Here are 7 crystals of space group R-3m that contain germanium, each with its Fermi velocity, lattice parameter a, formation energy and density of states near the Fermi level. The numbers come from calculations with PBEsol, run in Quantum ESPRESSO.

| crystal | mean Fermi velocity (×10⁵ m/s) | a (Å) | formation energy (eV/atom) | DOS within 0.2 eV of the Fermi level (states/eV per atom) |
|---|---|---|---|---|
| NiGe | 4.3 | 2.809 | -0.1398 | 0.7 |
| MgGeP2 | 5.8 | 3.567 | -0.1361 | 0.5 |
| MgGeAs2 | 6.5 | 3.692 | -0.1140 | 0.5 |
| ZnGeSe2 | 5.9 | 3.847 | -0.3177 | 0.2 |
| CaGe2 | 4.5 | 3.991 | -0.5231 | 0.2 |
| ZnGeTe2 | 7.9 | 4.088 | -0.1275 | 0.3 |
| HgGeTe2 | 8.9 | 4.197 | -0.0771 | 0.4 |

In most cases, the crystals with the higher formation energy also show the higher Fermi velocity. The tendency does not hold for NiGe and ZnGeSe2. Of the two, NiGe has the higher formation energy, at -0.1398 eV/atom compared with -0.3177 eV/atom. But its Fermi velocity of 4.3 ×10⁵ m/s is lower than the 5.9 ×10⁵ m/s of ZnGeSe2.